Here we look at 10 crystals of four elements. Their volume per atom and density were calculated with PBE in SIESTA 5.4.2 and are given in the table.

| crystal | structure | volume per atom (Å³) | density (g/cm³) |
|---|---|---|---|
| Na2ZnSiO4 | Pc | 12.98 | 3.254 |
| Sc2AgGeN4 | P-6m2 | 13.36 | 5.073 |
| Al2Ga4AsN5 | P3m1 | 13.78 | 4.798 |
| V2MnCoAs2 | R3m | 14.24 | 7.103 |
| TaV2BiO10 | Pm | 14.34 | 5.391 |
| ZrHfRe2W2 | Imm2 | 18.07 | 15.464 |
| InNiAu2Sn2 | Immm | 20.34 | 10.951 |
| AlGa4InP6 | Cm | 22.08 | 3.801 |
| Al2Ga2Sb3P | Pm | 28.05 | 4.364 |
| Mg4AgBi2Sb3 | Pm | 29.67 | 5.531 |

Knowing the volume per atom of a crystal here tells us little about its density. A crystal's density is its mean atomic mass divided by its volume per atom. In practice we take the mass in u and the volume in Å³, and then multiply by 1.6605 to express the density in g/cm³. Of the crystals in the table, ZrHfRe2W2 has the highest density, at 15.464 g/cm³, and Na2ZnSiO4 has the lowest density, at 3.254 g/cm³.